### Computed density and bulk modulus of elemental crystals

This table holds density and bulk modulus of 10 elemental crystals. None of it is measured. I calculated everything with r2SCAN in the unnamed code.

<table>
<tr><th>crystal</th><th>structure</th><th>density (g/cm³)</th><th>bulk modulus (GPa)</th></tr>
<tr><td>C</td><td>Fmmm</td><td>2.15</td><td>20</td></tr>
<tr><td>C</td><td>R-3m</td><td>2.17</td><td>20</td></tr>
<tr><td>Si</td><td>I4_1/amd</td><td>3.06</td><td>110</td></tr>
<tr><td>Ge</td><td>P6_3/mmc</td><td>5.29</td><td>71</td></tr>
<tr><td>Ge</td><td>Ia-3</td><td>5.70</td><td>67</td></tr>
<tr><td>As</td><td>I4/mmm</td><td>6.24</td><td>74</td></tr>
<tr><td>Ge</td><td>I4_1/amd</td><td>6.46</td><td>77</td></tr>
<tr><td>Te</td><td>C2/m</td><td>6.48</td><td>41</td></tr>
<tr><td>Yb</td><td>P6_3/mmc</td><td>8.13</td><td>19</td></tr>
<tr><td>Ir</td><td>P6_3/mmc</td><td>22.43</td><td>374</td></tr>
</table>

The bulk modulus is highest for Ir, with 374 GPa, and lowest for Yb, with 19 GPa. I find no clear relation between the density and the bulk modulus in this table.